Calculated values of mean nearest-neighbour distance, density, formation energy and band gap follow for 15 crystals of three elements. Method: vdW-DF. Program: SIESTA.

| crystal | mean nearest-neighbour distance (Å) | density (g/cm³) | formation energy (eV/atom) | band gap (eV) |
|---|---|---|---|---|
| TaNbW2 (F-43m) | 2.8271 | 15.311 | -0.0717 | 0.00 |
| RuWO5 (Amm2) | 1.9102 | 6.379 | -1.7389 | 0.00 |
| TiVO4 (I-4m2) | 1.9442 | 3.877 | -2.9792 | 0.00 |
| LiIn2Ir (Heusler) | 2.8803 | 9.678 | -0.2393 | 0.00 |
| LiMgH2 (P4/mmm) | 2.0714 | 1.113 | -0.0862 | 0.00 |
| TaWO5 (Amm2) | 1.9421 | 7.489 | -2.6129 | 0.00 |
| ZrHf4N5 (I4/mmm) | 2.2863 | 11.945 | -1.9134 | 0.00 |
| NbAl3Ni2 (P4/mmm) | 2.5921 | 5.692 | -0.5242 | 0.00 |
| TiSiO4 (Cmmm) | 1.8566 | 4.040 | -3.0294 | 1.09 |
| HfWO5 (I4mm) | 1.8887 | 5.275 | -2.7717 | 1.52 |
| HfSiO4 (Cmmm) | 1.8783 | 7.043 | -3.1512 | 1.89 |
| HgGe2Br6 (P-3m1) | 2.8958 | 4.797 | -1.0358 | 2.11 |
| Si2SnO6 (C2) | 1.6910 | 3.516 | -2.2206 | 2.89 |
| ZrCO4 (I4_1/amd) | 1.5523 | 4.661 | -2.3311 | 3.91 |
| CsReO4 (I4_1/amd) | 1.9938 | 4.687 | -2.2477 | 4.08 |

Sorting by mean nearest-neighbour distance roughly sorts by formation energy too. A larger mean nearest-neighbour distance mostly means a higher formation energy. Compare TiVO4 and Si2SnO6. Mean nearest-neighbour distance: 1.9442 Å and 1.6910 Å. Formation energy: -2.9792 eV/atom and -2.2206 eV/atom. So TiVO4 has the larger mean nearest-neighbour distance but the lower formation energy.